## Table of elastic constant C33 and shear modulus for crystals of three elements

Listed below are the calculated elastic constant C33 and shear modulus of 8 crystals of three elements. All values come from PBEsol calculations carried out in the unnamed plane-wave code.

| crystal | C33 (GPa) | shear modulus (GPa) |
|---|---|---|
| ZrHfN2 (P4/nmm) | 606.82 | 166 |
| Mg2TeSe (P-6m2) | 115.91 | 26 |
| Hf2Al3Rh (R-3m) | 285.58 | 91 |
| ThAl8Cu4 (I4/mmm) | 178.05 | 55 |
| Mo2AlC (P-6m2) | 412.43 | 129 |
| BaCd2Sb2 (P-3m1) | 64.00 | 16 |
| Sc2GaN3 (P4/mmm) | 373.74 | 149 |
| TiNbAl2 (I4/mmm) | 193.14 | 63 |

As a general tendency, the shear modulus is higher where the elastic constant C33 is higher. An exception is found in Mo2AlC and Sc2GaN3: although the elastic constant C33 of Mo2AlC is higher (412.43 GPa against 373.74 GPa), its shear modulus is lower than that of Sc2GaN3 (129 GPa against 149 GPa). The elastic constant C33 is highest for ZrHfN2, at 606.82 GPa, and lowest for BaCd2Sb2, at 64.00 GPa.